# Sheets that contain tantalum compared by density of states near the Fermi level and work function

This table collects 10 sheets that contain tantalum together with their density of states near the Fermi level and work function. The values come from calculations with LDA, run in SIESTA. The crystal structures themselves come from an earlier relaxation with PBE+D3(BJ), a separate method.

\begin{tabular}{lrrr}
\hline
crystal & form & DOS within 0.2 eV of the Fermi level (states/eV per atom) & work function (eV) \\
\hline
HfTaSe4 & single layer & 0.37 & 5.158 \\
TaWSe2S2 & single layer & 0.58 & 5.954 \\
Ta2Se3S & 2 layers & 0.77 & 5.888 \\
Ta2PdSe3S3 & single layer & 0.15 & 5.512 \\
TaSe2 & turned 180°, Se over Ta & 0.82 & 5.697 \\
Ta2SnSe6 & 2 layers & 0.32 & 5.589 \\
TaWSe4 & single layer & 0.56 & 5.663 \\
HfTaSe2S2 & 2 layers & 0.37 & 5.241 \\
HfTaTe2S2 & 2 layers & 0.51 & 4.912 \\
TaMoSe4 & 3 layers & 0.59 & 5.785 \\
\hline
\end{tabular}

Of all the crystals in the table, TaSe2 has the highest density of states near the Fermi level, 0.82 states/eV per atom, and Ta2PdSe3S3 has the lowest, 0.15 states/eV per atom. Crystals with a larger work function mostly have a higher density of states near the Fermi level as well. TaWSe2S2 and TaSe2 go against this. With 5.954 eV, TaWSe2S2 has the larger work function (for TaSe2 it is 5.697 eV), but the density of states near the Fermi level of TaWSe2S2, 0.58 states/eV per atom, is lower than that of TaSe2, 0.82 states/eV per atom.